# Computed mean nearest-neighbour distance, density of states near the Fermi level and maximum atomic spin moment, films with (100) faces that contain palladium

This table holds mean nearest-neighbour distance, density of states near the Fermi level and maximum atomic spin moment of 8 films with (100) faces that contain palladium, all worked out by calculation in Quantum ESPRESSO with PBE.

```
crystal	crystal structure	film	mean nearest-neighbour distance (Å)	DOS within 0.2 eV of the Fermi level (states/eV per atom)	max. spin moment of an atom (μB)
FePd3(100)	Pmmn	6.7 Å	2.68	0.97	3.370
Ni3PdPt(100)	–	8 Å, Pd at the surface	2.54	1.64	0.908
CoNi3PdPt(100)	–	13 Å, Pd at the surface	2.52	1.39	2.031
NiPd(100)	Pmmn	9.4 Å	2.50	1.79	0.938
MnFeNiPd(100)	Ama2	8.6 Å	2.48	0.78	3.762
Fe3Co2Pd(100)	Cmmm	8.0 Å	2.47	0.90	3.050
FeCoPd(100)	I4mm	4.3 Å	2.42	0.94	2.959
Co6Pd(100)	C2/m	4.2 Å	2.40	1.05	1.949
```

The smallest maximum atomic spin moment is that of Ni3PdPt(100), 0.908 μB. The largest is that of MnFeNiPd(100), 3.762 μB. As a rule, though with exceptions, a crystal with a larger maximum atomic spin moment here has a lower density of states near the Fermi level. FePd3(100) goes against this. Its maximum atomic spin moment is larger than that of Fe3Co2Pd(100) (3.370 μB against 3.050 μB), yet its density of states near the Fermi level is higher (0.97 states/eV per atom against 0.90 states/eV per atom). Taking the 4 crystals that contain iron, the maximum atomic spin moment averages 3.285 μB, against 1.457 μB for the remainder.